This table collects calculated values of elastic constant C12, Young's modulus, elastic constant C11 and longitudinal speed of sound for 15 crystals that contain indium. The calculations used PBEsol as implemented in VASP. The calculations leave open whether each of these crystals can be made. Some exist only as proposals on paper.

| crystal | C12 (GPa) | Young's modulus (GPa) | C11 (GPa) | longitudinal speed of sound (km/s) |
|---|---|---|---|---|
| Y3InN4 (R-3m) | 102 | 259 | 330.9 | 6.9 |
| LuGa2InO6 (P-3m1) | 140 | 207 | 279.0 | 6.2 |
| GaInO3 (R3c) | 158 | 197 | 324.1 | 6.3 |
| ScInN2 (R3m) | 114 | 124 | 229.5 | 6.2 |
| Lu3InP (Pm-3m) | 11 | 114 | 194.3 | 3.9 |
| Ga2InAs2P (I-4m2) | 27 | 96 | 126.3 | 4.8 |
| LiIn2Pd (Heusler) | 74 | 85 | 99.1 | 3.9 |
| AlInSe3 (R3c) | 60 | 76 | 119.9 | 4.4 |
| In2CdSiAs4 (I-42m) | 47 | 75 | 89.0 | 4.3 |
| GaInS3 (R32) | 80 | 75 | 138.1 | 5.1 |
| Sc2GaInSe6 (R3) | 59 | 60 | 102.8 | 4.3 |
| InCd2CuS4 (I-42m) | 60 | 58 | 83.0 | 4.5 |
| InAuTe2 (I-42d) | 44 | 44 | 63.0 | 3.2 |
| GaIn2Bi3 (I-4m2) | 22 | 40 | 59.9 | 2.8 |
| InCdBiTe (R3m) | 28 | 39 | 60.6 | 3.0 |

At 6.9 km/s, the longitudinal speed of sound of Y3InN4 is the highest in the table. At the other end stands GaIn2Bi3, with 2.8 km/s. On the whole, the crystals with the higher longitudinal speed of sound are also those with the higher elastic constant C11. The tendency does not hold for InCd2CuS4 and Lu3InP. Although the longitudinal speed of sound is higher for InCd2CuS4, at 4.5 km/s compared with 3.9 km/s, its elastic constant C11 of 83.0 GPa is lower than the 194.3 GPa of Lu3InP.